Here we list mean nearest-neighbour distance, minimum optical phonon frequency and Young's modulus for 13 crystals that contain tellurium. The calculations used SevenNet-l3i5 and were run in SevenNet 0.13.0. The column for mean atomic mass is taken from the formula. No calculation was needed for it.

```
crystal      structure  mean nearest-neighbour distance (Å)  mean atomic mass (u)  min. optical phonon at Γ (cm⁻¹)  Young's modulus (GPa)
HfTeO4            Cmmm                               2.1175                 61.68                           −296.1                  179.9
MoTeO6          P2_1/m                               1.8809                 39.94                           −132.5                  245.9
Zn4Te2SeS       P4/mmm                               2.6704                 78.47                           −117.1                   65.1
CsTeSeO6          Imma                               2.0615                 48.39                            −61.9                  169.5
Mn4Hg2TeSe5       P3m1                               2.6090                 95.28                             16.8                   26.2
MgHg4Te4Se         I-4                               2.7839                141.60                             18.9                   32.7
AgBiTeO         P4/nmm                               2.6586                115.11                             20.3                   54.3
Na2ZnTe2        P2_1/c                               2.8487                 73.31                             28.1                   19.8
CuAgGeTe3           Cm                               2.6264                104.47                             29.5                   33.6
Zn3Te2Se        Cmc2_1                               2.5852                 88.39                             35.6                   51.9
Zn5TeSe2S2        Imm2                               2.4283                 67.66                             42.6                   60.0
Ge2TeS3           R-3m                               2.5130                 61.51                             46.1                   45.5
SiTeO4            Cmmm                               1.8621                 36.61                             94.5                  246.5
```

Among these crystals, the minimum optical phonon frequency of SiTeO4 is highest, at 94.5 cm⁻¹. The minimum optical phonon frequency of HfTeO4 is lowest, at −296.1 cm⁻¹. In this table, the minimum optical phonon frequency says little about the Young's modulus. In the phonon table, imaginary frequencies have a minus sign. Any structure with such a frequency is not stable in this form.